## Table of bulk modulus and volume per atom for crystals of two elements

For 17 crystals of two elements, the bulk modulus and volume per atom were calculated with PET-OMAD-S using UPET, and the results are given below.

| crystal | structure | bulk modulus (GPa) | volume per atom (Å³) |
|---|---|---|---|
| Rb2Se | antifluorite | 14 | 41.89 |
| Na2Se | Pn-3m | 12 | 40.43 |
| TlHg | CsCl type | 32 | 26.52 |
| Si2Sn | P-3m1 | 65 | 24.06 |
| ZnSe | wurtzite | 64 | 22.37 |
| Si7Pb | Pm | 74 | 21.97 |
| SiGe | Cm | 76 | 21.23 |
| GaAs | Pa-3 | 60 | 20.89 |
| Si3Ge | P2/m | 82 | 20.61 |
| Si13Ge | R3 | 86 | 20.20 |
| PtSi | zinc blende | 132 | 19.34 |
| RhSe2 | Pa-3 | 125 | 17.88 |
| AgMo | P4/nmm | 164 | 16.18 |
| AgW4 | I4/m | 255 | 15.95 |
| Cu7Pd | Pmm2 | 159 | 11.82 |
| B6Bi | R-3m | 152 | 10.58 |
| Ge3N4 | Fd-3m | 219 | 9.94 |

Crystals with a higher bulk modulus tend to have a smaller volume per atom. An exception to this tendency is Si2Sn: its bulk modulus is higher than that of GaAs (65 GPa against 60 GPa), yet its volume per atom is larger (24.06 Å³ against 20.89 Å³). The volume per atom ranges from 9.94 Å³ for Ge3N4 to 41.89 Å³ for Rb2Se.